## Table of Young's modulus, minimum optical phonon frequency and maximum zone-centre phonon frequency without LO shift for crystals that contain silicon

The table below lists the Young's modulus, minimum optical phonon frequency and maximum zone-centre phonon frequency without LO shift of 11 crystals that contain silicon, calculated with MACE-MPA-0+D3(BJ) in MACE. Unlike the other columns, the mean atomic mass comes from the formula alone and not from the calculations.

| crystal | structure | Young's modulus (GPa) | min. optical phonon at Γ (cm⁻¹) | max. phonon at Γ, no LO shift (cm⁻¹) | mean atomic mass (u) |
|---|---|---|---|---|---|
| SiO2 | rutile | 511.2 | 229.0 | 944.10 | 20.03 |
| MgSc2SiO6 | P-6m2 | 131.2 | -62.6 | 1030.69 | 23.83 |
| MgSiAs2O8 | Amm2 | 97.4 | 115.4 | 965.70 | 27.52 |
| ZnSiO3 | Amm2 | 117.0 | 72.0 | 959.75 | 28.29 |
| Si2GeSnO8 | Cmm2 | 371.7 | 173.5 | 891.11 | 31.29 |
| SiGeSn2O8 | C2 | 29.6 | 66.9 | 937.25 | 38.84 |
| SiGeSn2O8 | Cmmm | 303.6 | 125.7 | 801.09 | 38.84 |
| ZnGa6SiN8 | Pm | 249.9 | 100.0 | 857.73 | 38.99 |
| La2Si2O7 | Fd-3m | 267.6 | 53.5 | 686.77 | 40.54 |
| W2MoSi6 | C222 | 501.2 | 134.7 | 453.41 | 70.24 |
| SiSn3Se8 | P-3m1 | 42.1 | 13.9 | 339.87 | 84.67 |

The minimum optical phonon frequency is highest for SiO2 and lowest for MgSc2SiO6, with values of 229.0 cm⁻¹ and -62.6 cm⁻¹. As a rule, though with some exceptions, the crystals with the higher Young's moduli also have the higher minimum optical phonon frequencies.

For La2Si2O7 (Young's modulus 267.6 GPa, minimum optical phonon frequency 53.5 cm⁻¹) and MgSiAs2O8 (Young's modulus 97.4 GPa, minimum optical phonon frequency 115.4 cm⁻¹), the tendency fails: the higher Young's modulus belongs to La2Si2O7, yet its minimum optical phonon frequency is lower. The tendency is broken again by MgSc2SiO6 and SiGeSn2O8 (C2). With 131.2 GPa, the Young's modulus of MgSc2SiO6 is higher than the 29.6 GPa of SiGeSn2O8 (C2), whereas its minimum optical phonon frequency is lower, at -62.6 cm⁻¹ compared with 66.9 cm⁻¹. Negative entries in the phonon table are used to denote imaginary frequencies. Where such a frequency appears, the structure is not stable as given.